**Computed mean nearest-neighbour distance and band gap for a set of crystals that contain lithium**

The table contains 8 crystals that contain lithium. For each crystal it shows the mean nearest-neighbour distance and band gap, calculated with WC in Quantum ESPRESSO 7.5.

| crystal | structure | mean nearest-neighbour distance (Å) | band gap (eV) |
|---|---|---|---|
| LiSc | P4/mmm | 2.9614 | 0.000 |
| LiTaTe2 | P6_3/mmc | 2.8105 | 0.554 |
| Li3Au | Cu3Au type | 2.7863 | 0.000 |
| Li2InPd | F-43m | 2.7372 | 0.000 |
| Li2InPt | F-43m | 2.7289 | 0.000 |
| Li2O | antifluorite | 1.9876 | 4.897 |
| LiBC | P6_3/mmc | 1.8414 | 0.810 |
| LiHS | Pmc2_1 | 1.7297 | 3.267 |

As a rule of thumb for this table, the larger the mean nearest-neighbour distance, the smaller the band gap. Not every pair of crystals follows it. LiTaTe2 and Li2InPt do not follow this tendency. LiTaTe2 has the larger mean nearest-neighbour distance (2.8105 Å against 2.7289 Å), but its band gap is larger (0.554 eV against 0.000 eV).